## Calculated net spin moment per atom and band gap of crystals that contain sulfur

We calculated the net spin moment per atom and band gap for 7 crystals that contain sulfur and collected the results in the table below. The method was r2SCAN, and the program was Quantum ESPRESSO. Before these calculations, the crystal structures had been relaxed with PBEsol. We did not calculate the mean atomic mass. It came straight from the formula of each crystal.

```
crystal	structure	net moment per atom (μB)	band gap (eV)	mean atomic mass (u)
MgMnCd2S4	Pm	0.62	1.657	54.0
VMo2S4	C2/m	0.37	0.000	53.0
Ti2TaVS8	Cmm2	0.15	0.000	48.7
MnS	wurtzite	2.50	0.977	43.5
CaTi2S4	Imma	0.29	0.000	37.7
NaCrS2	P-3m1	0.75	1.678	34.8
LiCrS2	P-3m1	0.75	1.535	30.8
```

When we sorted the crystals by band gap, the net spin moment per atom mostly rose along with it: where the band gap was larger, the net spin moment per atom was usually larger too. The trend breaks for MgMnCd2S4 and MnS. Although the band gap of MgMnCd2S4 is larger (1.657 eV, compared with 0.977 eV for MnS), the net spin moment per atom of MgMnCd2S4 is smaller (0.62 μB, compared with 2.50 μB).